### Minimum direct gap, ionisation energy and electron affinity computed for films with (110) faces

The table below lists the minimum direct gap, ionisation energy and electron affinity of 6 films with (110) faces, all calculated with PBEsol+D3(BJ) in PySCF. All structures were relaxed with PBEsol before these calculations.

```
crystal      crystal structure    film  minimum direct gap (eV)  ionisation energy (eV)  electron affinity (eV)
AlP(110)           zinc blende   5.8 Å                      0.4                   5.756                     5.5
CdSe(110)          zinc blende   8.6 Å                      1.4                   5.709                     4.4
GeS2(110)                I-42d   7.9 Å                      1.9                   6.298                     4.4
InP(110)           zinc blende   4.2 Å                      1.9                   5.431                     3.7
InAgS2(110)              I-42d   4.1 Å                      2.1                   6.139                     4.2
CsCl(110)            rock salt  12.2 Å                      4.1                   5.366                     1.2
```

Of all the crystals listed, CsCl(110) has the largest minimum direct gap (4.1 eV) and AlP(110) the smallest (0.4 eV). The minimum direct gap tends to run against the electron affinity, being smaller for most crystals whose electron affinity is larger. InAgS2(110) and InP(110) run against this tendency. Although the electron affinity of InAgS2(110) is larger, 4.2 eV as against 3.7 eV, its minimum direct gap (2.1 eV) is larger than that of InP(110) (1.9 eV).